### Table of change in volume per atom and distance to the site's neighbours for point defects in crystals that contain platinum

The table holds 17 point defects in crystals that contain platinum with their change in volume per atom and distance to the site's neighbours, all calculated with PBEsol using the unnamed plane-wave code.

| crystal | crystal structure | defect | change in volume (%) | mean distance to neighbours (Å) |
|---|---|---|---|---|
| TiPtSi | Pnma | In-doped, cell of 24 atoms | 2.827 | 2.71 |
| Ti2Pt2SiGe | P-4m2 | 25% Ta, −0.75% biaxial strain in the (001) plane | 1.235 | 2.53 |
| CoPt | P4/mmm | Ru-doped, cell of 32 atoms | 0.593 | 2.66 |
| La2AuPt3Si4 | C2 | Ge-doped, cell of 30 atoms | 0.540 | 2.50 |
| Fe4Ni7Pt5 | P-4m2 | 10% Ag | 0.402 | 2.60 |
| Al2Pt | antifluorite | Ga-doped, cell of 48 atoms | 0.340 | 2.63 |
| Ag3Pt | Cu3Au type | Cd-doped, cell of 32 atoms | 0.317 | 2.85 |
| TiPt3 | Cu3Au type | W-doped, cell of 32 atoms | 0.311 | 2.75 |
| Pt2Bi3Sb | R-3 | Cd-doped, cell of 24 atoms | 0.270 | 2.85 |
| Fe3Ni8Pt | Pmmm | 12.5% Co | -0.149 | 2.47 |
| YPt2Ge2 | Cmme | Zn-doped, cell of 30 atoms | -0.203 | 2.54 |
| AlCuPt2 | P4/mmm | 12.5% Si | -0.206 | 2.67 |
| CoCuPt2 | Pmmm | 12.5% Pd | -0.251 | 2.65 |
| PdPtSi2 | Pmc2_1 | Cu-doped, cell of 32 atoms | -0.596 | 2.62 |
| Pt3Sn | Cmmm | Al-doped, −1.5% biaxial strain in the (110) plane, cell of 32 atoms | -0.902 | 2.76 |
| In2Pt | antifluorite | Ga-doped, cell of 24 atoms | -1.122 | 2.67 |
| Pt2Si | I4/mmm | Co-doped, cell of 24 atoms | -1.706 | 2.63 |

Sorting by the change in volume per atom does not bring the distance to the site's neighbours into any recognisable order. Taking only the 3 crystals that contain titanium, I get a mean change in volume per atom of 1.458 %. The others give -0.191 %.